None of the values in this table are measured. The formation energy and birefringence of these 8 crystals of space group R-3m that contain nitrogen come from PBEsol calculations carried out in Quantum ESPRESSO.

```
crystal  formation energy (eV/atom)  birefringence, extraordinary less ordinary index
LiN3                          -0.23                                              0.56
KN3                           -0.24                                              0.39
InAlN2                        -0.49                                              0.13
Si5GeN8                       -0.97                                              0.03
Al4InN5                       -0.99                                              0.05
HfZnN2                        -1.03                                             -0.30
YAlN2                         -1.40                                              0.06
ScAlN2                        -1.66                                             -0.03
```

On the whole, formation energy and birefringence move in the same direction here. Crystals with a higher formation energy mostly show a higher birefringence. A counterexample is Si5GeN8, which has a higher formation energy than YAlN2 (-0.97 eV/atom against -1.40 eV/atom) and still a birefringence that is lower (0.03 against 0.06).